Table of volume per atom and bulk modulus, crystals that contain oxygen

The table lists the volume per atom and bulk modulus of 12 crystals that contain oxygen. All values were calculated with PBE in VASP 6.6.1.

```json
[
  {"crystal": "CrFeO3 (R3c)", "volume per atom (Å³)": 9.90, "bulk modulus (GPa)": 199.2},
  {"crystal": "ScAlGa2O6 (R3)", "volume per atom (Å³)": 10.17, "bulk modulus (GPa)": 191.9},
  {"crystal": "GeSnO4 (I4_1/a)", "volume per atom (Å³)": 10.82, "bulk modulus (GPa)": 159.2},
  {"crystal": "LuNbO4 (P2_1)", "volume per atom (Å³)": 11.79, "bulk modulus (GPa)": 157.0},
  {"crystal": "Hf8O13 (R-3)", "volume per atom (Å³)": 14.15, "bulk modulus (GPa)": 154.9},
  {"crystal": "YO (rock salt)", "volume per atom (Å³)": 14.01, "bulk modulus (GPa)": 138.1},
  {"crystal": "ScInGe2O7 (C2)", "volume per atom (Å³)": 13.17, "bulk modulus (GPa)": 134.2},
  {"crystal": "TbO (rock salt)", "volume per atom (Å³)": 14.48, "bulk modulus (GPa)": 126.9},
  {"crystal": "CdO (zinc blende)", "volume per atom (Å³)": 17.12, "bulk modulus (GPa)": 92.4},
  {"crystal": "TaCuO3 (Cmcm)", "volume per atom (Å³)": 16.44, "bulk modulus (GPa)": 52.9},
  {"crystal": "Ba2SrPbO (P4/mmm)", "volume per atom (Å³)": 32.33, "bulk modulus (GPa)": 36.2},
  {"crystal": "GeO2 (P4_12_12)", "volume per atom (Å³)": 15.79, "bulk modulus (GPa)": 17.1}
]
```

In most cases, where the volume per atom is larger, the bulk modulus is lower. Hf8O13 goes against this. Its volume per atom is larger than that of ScInGe2O7 (14.15 Å³ against 13.17 Å³). Yet its bulk modulus is higher (154.9 GPa against 134.2 GPa). The same break in the trend appears for CdO and GeO2. The volume per atom of CdO (17.12 Å³) is larger than that of GeO2 (15.79 Å³). Even so, the bulk modulus of CdO (92.4 GPa) is higher than that of GeO2 (17.1 GPa). Volumes from PBE are usually slightly too large. So the densities are usually slightly too low.